Defect formation energy and outward shift of the neighbours of point defects in crystals that contain silicon

The table below lists the defect formation energy and outward shift of the neighbours of 11 point defects in crystals that contain silicon, all calculated with PET-OMat-S in UPET.

<table>
<tr><th>crystal</th><th>crystal structure</th><th>defect</th><th>defect formation energy (eV)</th><th>mean outward shift of neighbours (Å)</th></tr>
<tr><td>SiGe7</td><td>P3m1</td><td>Si-on-Ge antisite (site 3 of 7), cell of 72 atoms</td><td>0.04</td><td>-0.045</td></tr>
<tr><td>Si2Ge3Sn</td><td>P3m1</td><td>Sn-on-Ge antisite (site 1 of 6), cell of 48 atoms</td><td>0.20</td><td>0.115</td></tr>
<tr><td>Ti3MoSi8</td><td>Imm2</td><td>Si vacancy (next to 2 Mo, 4 Si and 2 Ti), cell of 35 atoms</td><td>0.66</td><td>-0.025</td></tr>
<tr><td>Ti8Si7Ge</td><td>Pmmm</td><td>Si vacancy (site 2 of 5), cell of 31 atoms</td><td>1.75</td><td>-0.014</td></tr>
<tr><td>NiPtSi2</td><td>Pmc2_1</td><td>Ni vacancy, cell of 31 atoms</td><td>1.78</td><td>-0.066</td></tr>
<tr><td>CoNi3Si8</td><td>I4/mmm</td><td>Ni vacancy (site 1 of 2), cell of 23 atoms</td><td>2.55</td><td>-0.120</td></tr>
<tr><td>Si5Ge3</td><td>Pm</td><td>Si vacancy (site 4 of 5), cell of 31 atoms</td><td>3.27</td><td>-0.229</td></tr>
<tr><td>Si5Sn</td><td>P3m1</td><td>Si vacancy (site 5 of 5), cell of 23 atoms</td><td>3.29</td><td>-0.551</td></tr>
<tr><td>SiGe</td><td>wurtzite</td><td>Ge vacancy, cell of 35 atoms</td><td>3.54</td><td>-0.301</td></tr>
<tr><td>NbSiC2</td><td>P6_3mc</td><td>C-on-Si antisite, cell of 32 atoms</td><td>4.07</td><td>-0.236</td></tr>
<tr><td>SiSnC2</td><td>P-4m2</td><td>C-on-Si antisite, cell of 32 atoms</td><td>4.55</td><td>-0.243</td></tr>
</table>

Across the table, the defect formation energy ranges from 0.04 eV for the Si-on-Ge antisite in SiGe7 to 4.55 eV for the C-on-Si antisite in SiSnC2. On the whole, crystals with a higher defect formation energy tend to have a smaller outward shift of the neighbours, although the trend is not without exceptions.

The Si vacancy in Ti8Si7Ge and the Si-on-Ge antisite in SiGe7 run against this tendency. Although the defect formation energy of the Si vacancy in Ti8Si7Ge is higher, 1.75 eV as against 0.04 eV, its outward shift of the neighbours (-0.014 Å) is larger than that of the Si-on-Ge antisite in SiGe7 (-0.045 Å). The comparison of the C-on-Si antisite in NbSiC2 and the Si vacancy in Si5Sn does not fit the tendency either, since the C-on-Si antisite in NbSiC2 has the higher defect formation energy, 4.07 eV against 3.29 eV, while its outward shift of the neighbours is larger, -0.236 Å against -0.551 Å for the Si vacancy in Si5Sn.

The defects are neutral, and their energies are for atoms exchanged with the pure elements.